### Calculated effective electron mass, density and formation energy of crystals that contain zirconium

For 12 crystals that contain zirconium, the effective electron mass, density and formation energy come from calculations with PBE in VASP 6.6.1. The table collects them. With PBE, volumes tend to be slightly too large. This makes the densities slightly too low.

| crystal | structure | electron mass (mₑ) | density (g/cm³) | formation energy (eV/atom) |
|---|---|---|---|---|
| ZrSi3O8 | R3m | 0.69 | 2.077 | −2.863 |
| Sc4ZrHfO10 | Amm2 | 2.28 | 4.607 | −3.549 |
| ZrSi2GeO8 | I-4 | 0.42 | 4.917 | −2.414 |
| ZrTiO4 | P4/nbm | 3.18 | 5.220 | −3.217 |
| SrCaZr2Nb4O16 | C2 | 1.22 | 5.258 | −2.982 |
| ZrHfS4 | I4_1/a | 0.34 | 5.270 | −1.327 |
| BaSrZr2O6 | P4/mmm | 0.51 | 5.621 | −3.285 |
| ZrGeO4 | P-4m2 | 0.26 | 5.719 | −2.289 |
| Ba2CaZr2HfO9 | Amm2 | 0.61 | 6.133 | −3.282 |
| RbZr2BiO6 | P4/mmm | 0.43 | 6.548 | −2.523 |
| ZrHfSn2O8 | I-4 | 0.42 | 7.517 | −2.495 |
| ZrHf3O8 | Amm2 | 0.93 | 9.239 | −3.491 |

- In general, a larger effective electron mass goes with a lower formation energy.
- ZrTiO4 and ZrHf3O8 break the tendency. With 3.18 mₑ, ZrTiO4 has a larger effective electron mass than ZrHf3O8, which has 0.93 mₑ. Yet the formation energy of ZrTiO4, −3.217 eV/atom, is higher than that of ZrHf3O8, −3.491 eV/atom.
- Of all crystals in the table, ZrHfS4 has the highest formation energy and Sc4ZrHfO10 the lowest.